The table lists the maximum atomic spin moment and maximum gap near the Fermi level of 11 point defects in crystals that contain aluminium, calculated with HSE03 in VASP 6.6.1. The geometries were not optimised in these runs but taken from relaxations performed with PBE.

\begin{tabular}{lrrrr}
\hline
crystal & crystal structure & defect & max. spin moment of an atom (μB) & max. gap near the Fermi level (eV) \\
\hline
AlInP2 & P3m1 & Pb-doped, cell of 36 atoms & 0.12 & 0.40 \\
AlInAs2 & P-4m2 & As vacancy, cell of 31 atoms & 0.03 & 1.17 \\
ScAl5N6 & R3 & S-doped, cell of 24 atoms & 0.21 & 4.36 \\
ScAlN2 & P3m1 & S-doped, cell of 36 atoms & 0.18 & 3.22 \\
AlBN2 & – & N vacancy (next to 2 B), sheet, cell of 31 atoms & 0.17 & 1.62 \\
Al8AsP7 & Pmm2 & P-on-Al antisite (site 1 of 6), cell of 32 atoms & 0.00 & 0.90 \\
AlN & zinc blende & Cd-doped, cell of 54 atoms & 0.14 & 3.40 \\
AlInO3 & P6\_3/mmc & In vacancy, cell of 29 atoms & 0.32 & 2.72 \\
MgAl2O4 & Imma & Zn-doped, cell of 28 atoms & 0.18 & 4.90 \\
AlGa2P3 & P3m1 & P vacancy (site 4 of 6), cell of 35 atoms & 0.13 & 0.86 \\
ScAlO3 & R3c & Al vacancy, cell of 39 atoms & 0.53 & 4.66 \\
\hline
\end{tabular}

In general, the maximum gap near the Fermi level is larger where the maximum atomic spin moment is larger, although the trend is not strict. The tendency does not hold for the In vacancy in AlInO3 and Zn-doped MgAl2O4. Although the In vacancy in AlInO3 has a larger maximum atomic spin moment (0.32 μB, against 0.18 μB for Zn-doped MgAl2O4), its maximum gap near the Fermi level of 2.72 eV is smaller than the 4.90 eV of Zn-doped MgAl2O4. Pb-doped AlInP2 and the P-on-Al antisite in Al8AsP7 also do not follow the trend. The maximum atomic spin moment is larger for Pb-doped AlInP2 (0.12 μB) than for the P-on-Al antisite in Al8AsP7 (0.00 μB), while the maximum gap near the Fermi level of Pb-doped AlInP2 (0.40 eV) is smaller than that of the P-on-Al antisite in Al8AsP7 (0.90 eV). For the 3 crystals that contain oxygen, the maximum atomic spin moment averages 0.34 μB. The remaining crystals average 0.12 μB.